Point defects in crystals that contain arsenic compared by substitution energy and gap between filled and empty levels

Calculations with r2SCAN+D3(BJ), run in VASP 6.6.1, supplied the substitution energy and gap between filled and empty levels of the 6 point defects in crystals that contain arsenic collected in the table below.

| crystal | crystal structure | defect | substitution energy (eV) | gap between filled and empty levels (eV) |
|---|---|---|---|---|
| Sb2AsS2 | C2/m | Sn-doped, cell of 30 atoms | 0.8 | 0.000 |
| AsPO4 | Pnma | Ge-doped, cell of 48 atoms | 4.7 | 0.870 |
| SbAs3Te6 | P2_1/m | P-doped, cell of 40 atoms | 0.4 | 0.416 |
| As2S3 | P2_1/c | Cd-doped, cell of 40 atoms | 0.6 | 0.482 |
| Bi4As2Se3 | P-3m1 | Sn-doped, cell of 36 atoms | 1.3 | 0.000 |
| As2Te3 | C2/m | S-doped, cell of 30 atoms | 0.9 | 0.000 |

Knowing the gap between filled and empty levels of a crystal here says little about its substitution energy, as the two do not follow each other in any clear way. At one end of the range stands Ge-doped AsPO4, whose substitution energy of 4.7 eV is the highest here. At the other end is P-doped SbAs3Te6, with 0.4 eV. All defects are taken as neutral, with energies given for atoms exchanged with the pure elements.